For 12 films with (110) faces, I ran PBEsol calculations in FLEUR MaX-R8.1 and collected the density of states near the Fermi level and maximum atomic spin moment in the table below. Before these calculations, the structures had been relaxed with PBE.

| crystal | crystal structure | film | DOS within 0.2 eV of the Fermi level (states/eV per atom) | max. spin moment of an atom (μB) |
|---|---|---|---|---|
| Al2CoNi(110) | P4/mmm | 4.1 Å | 0.80 | 0.00 |
| Al3Ga2Co5(110) | – | 10 Å, Ga at the surface | 0.61 | 0.00 |
| Ni2CuPt(110) | – | 8 Å, Cu at the surface | 1.54 | 0.70 |
| Nb3V2(110) | – | 12 Å, V at the surface | 1.44 | 1.07 |
| Co(110) | fcc | 5.0 Å | 1.23 | 1.88 |
| Al2Fe3Ru3(110) | – | 8 Å, Ru at the surface | 1.06 | 2.35 |
| AlFe3(110) | – | 8 Å, Fe at the surface | 1.01 | 2.52 |
| Fe(110) | bcc | 12.0 Å | 1.08 | 2.55 |
| Fe2Ru5(110) | – | 9 Å, Fe at the surface | 1.39 | 2.90 |
| Zr2Fe3Rh5(110) | – | 11 Å, Zr at the surface | 1.03 | 3.15 |
| Mg2Fe3Rh5(110) | – | 11 Å, Mg at the surface | 0.64 | 3.23 |
| MnCo3(110) | Pmmm | 8.1 Å | 1.43 | 3.53 |

The maximum atomic spin moment does not follow the density of states near the Fermi level in any clear way across these crystals.